**Results for crystals that contain caesium: minimum direct gaps**

The table lists the minimum direct gaps of 10 crystals that contain caesium, calculated with HSE06 in VASP. Before these calculations, the structures were relaxed with PBEsol. The column of mean atomic mass is derived from the formula rather than calculated.

| crystal | minimum direct gap (eV) | mean atomic mass (u) |
|---|---|---|
| CsRbF2 (P4/mmm) | 8.11 | 64 |
| CsAlSiO4 (Pna2_1) | 6.45 | 36 |
| CsRbCl2 (P4/mmm) | 6.44 | 72 |
| Cs2LiScCl6 (R-3m) | 5.51 | 53 |
| CsRbBr2 (P4/mmm) | 5.49 | 95 |
| CsRbI2 (P4/mmm) | 4.62 | 118 |
| Cs2SeCl6 (Fm-3m) | 3.59 | 62 |
| Cs2PdCl4 (P4/mmm) | 3.42 | 73 |
| CsPbI2Cl (Pmmm) | 3.09 | 126 |
| Cs2PtI6 (Fm-3m) | 1.23 | 136 |

At the extremes of minimum direct gap stand CsRbF2 with 8.11 eV and Cs2PtI6 with 1.23 eV. As a tendency, crystals whose mean atomic mass is higher have a smaller minimum direct gap.

A counterexample is CsRbF2, whose mean atomic mass of 64 u is higher than the 53 u of Cs2LiScCl6, while its minimum direct gap, 8.11 eV, is larger than the 5.51 eV found for Cs2LiScCl6. Nearly equal in mean atomic mass (72 u and 73 u), CsRbCl2 and Cs2PdCl4 differ clearly in minimum direct gap (6.44 eV and 3.42 eV). In the series CsRbF2 8.11 eV, CsRbCl2 6.44 eV, CsRbBr2 5.49 eV, CsRbI2 4.62 eV, one element descends its group and the minimum direct gap declines steadily.